The following ionisation energy and mean nearest-neighbour distance values were obtained from CP2K calculations with PBE. The set comprised 10 films with (010) faces.

| crystal | crystal structure | film | ionisation energy (eV) | mean nearest-neighbour distance (Å) |
|---|---|---|---|---|
| TaNbAsP(010) | Imm2 | 3.4 Å | 4.962 | 2.4642 |
| TiO2(010) | Pnma | 3.7 Å | 7.896 | 1.8267 |
| SnSiO4(010) | Cmmm | 12.9 Å | 7.565 | 1.8686 |
| BaSnS2(010) | – | 12 Å, Ba at the surface | 3.786 | 2.7332 |
| Ca2BrF3(010) | – | 7 Å, Br at the surface | 7.652 | 2.3635 |
| SiGeO4(010) | Cmmm | 6.2 Å | 7.948 | 1.7958 |
| Sc2GaN3(010) | Immm | 8.9 Å | 4.110 | 2.1699 |
| YScIn2N4(010) | – | 9 Å, Y at the surface | 3.444 | 2.2573 |
| Ta2O5(010) | Cmmm | 19.7 Å | 5.562 | 1.9298 |
| SnS(010) | Pnma | 6.0 Å | 5.167 | 2.5213 |

The ionisation energy ranged from 3.444 eV for YScIn2N4(010) to 7.948 eV for SiGeO4(010). Crystals with a larger mean nearest-neighbour distance generally had a lower ionisation energy.

The trend did not hold for SnS(010) compared with YScIn2N4(010). Although SnS(010) had the larger mean nearest-neighbour distance (2.5213 Å versus 2.2573 Å), its ionisation energy (5.167 eV) was higher than that of YScIn2N4(010) (3.444 eV). Of the entries, 4 contain oxygen. Their mean ionisation energy was 7.243 eV, against 4.854 eV for the others.